The following table gives maximum atomic spin moment and volume per atom for 10 crystals of four elements. The values were obtained with PBEsol, as implemented in VASP 6.6.1.

| crystal | structure | max. spin moment of an atom (μB) | volume per atom (Å³) |
|---|---|---|---|
| Y2Mn2AlSb | Amm2 | 2.848 | 20.3 |
| BaCr2SnO6 | P4/mmm | 1.954 | 11.3 |
| CrFeNiPt | Pmm2 | 2.453 | 12.1 |
| Al4CoNi2Ag | Pmmm | 0.394 | 12.6 |
| InCoCuAg | P3m1 | 1.471 | 16.3 |
| Fe2SnPbO6 | P4/mmm | 2.706 | 11.0 |
| Li2Cr3SeO8 | R-3m | 2.629 | 10.2 |
| TiNbV2O8 | Immm | 1.288 | 10.4 |
| MnCoNiPt | P4mm | 3.345 | 12.3 |
| Mn3Fe6SiGe2 | Immm | 2.530 | 10.9 |

In this table, the maximum atomic spin moment and the volume per atom show no clear relation. A mean volume per atom of 10.7 Å³ is found for the 4 crystals that contain oxygen, against 14.1 Å³ for the remaining ones.